The following table contains the calculated mean nearest-neighbour distance, formation energy and density for 9 crystals of space group I4/m. All values were obtained with PET-OMat-S in UPET.

| crystal | mean nearest-neighbour distance (Å) | formation energy (eV/atom) | density (g/cm³) |
|---|---|---|---|
| CrAu4 | 2.86 | 0.00 | 16.2 |
| ThAl4C4 | 2.07 | −0.24 | 5.6 |
| HfV4N5 | 1.99 | −1.21 | 7.9 |
| Hf5Te4 | 2.94 | −0.65 | 10.6 |
| Nb5CN4 | 2.18 | −0.88 | 7.9 |
| Fe4Ni | 2.46 | 0.02 | 8.1 |
| AlNi4 | 2.47 | −0.32 | 7.8 |
| Co4Rh | 2.48 | 0.04 | 9.6 |
| CoAu4 | 2.82 | 0.14 | 16.7 |

Of the crystals in the table, Hf5Te4 had the largest mean nearest-neighbour distance (2.94 Å) and HfV4N5 the smallest mean nearest-neighbour distance (1.99 Å). On the whole, the density and the mean nearest-neighbour distance rose together: crystals whose density was higher mostly also had a larger mean nearest-neighbour distance.

For CoAu4 and Hf5Te4, the relation was reversed: CoAu4 had the higher density (16.7 g/cm³, compared with 10.6 g/cm³), yet its mean nearest-neighbour distance (2.82 Å) was smaller than that of Hf5Te4 (2.94 Å). The crystals HfV4N5 and AlNi4 had nearly the same density (7.9 g/cm³ and 7.8 g/cm³) but clearly different values of mean nearest-neighbour distance (1.99 Å and 2.47 Å).